### The calculated defect formation energy and maximum shift of a host atom of a set of point defects in crystals that contain aluminium

What follows is a set of 11 point defects in crystals that contain aluminium, with the defect formation energy and maximum shift of a host atom of each worked out by calculation with PET-OMat-S in UPET 0.3.1.

```
crystal,crystal structure,defect,defect formation energy (eV),max. shift of a host atom (Å)
TiNbAlC,P-6m2,"He interstitial, cell of 33 atoms",1.46,0.122
Al3Ga2InN6,Cm,"N vacancy (site 1 of 6), cell of 23 atoms",3.16,0.085
AlMoB,Cmcm,"Mo-on-Al antisite, cell of 30 atoms",1.46,0.048
AlGa2P3,P3m1,"Al vacancy (site 2 of 2), cell of 35 atoms",4.79,0.169
YScAl2N4,P2/m,"Al-on-Y antisite, cell of 32 atoms",0.82,0.174
NaAlSi,P4/nmm,"Na vacancy, cell of 23 atoms",1.03,0.130
AlGa2As2P,P3m1,"Ga-on-As antisite (next to 4 Ga), cell of 24 atoms",1.85,0.057
AlGa3AsP3,R3m,"P vacancy (site 2 of 3), cell of 31 atoms",3.12,0.279
Al3Pd2,C2/m,"Pd vacancy, −1.5% biaxial strain in the (11-20) plane, cell of 29 atoms",0.49,0.132
AlGa2Sb2As,P3m1,"Al vacancy, cell of 23 atoms",2.30,0.295
Al3Ni2,P-3m1,"Al vacancy (11-fold site), cell of 29 atoms",1.85,0.159
```

Knowing the defect formation energy of a crystal in this table tells one little about its maximum shift of a host atom. No crystal in the table has a defect formation energy above that of the Al vacancy in AlGa2P3, which comes to 4.79 eV, and none falls below that of the Pd vacancy in Al3Pd2, at 0.49 eV. Those 5 crystals that contain gallium come out at 3.04 eV for the mean defect formation energy, and the remaining crystals at 1.19 eV.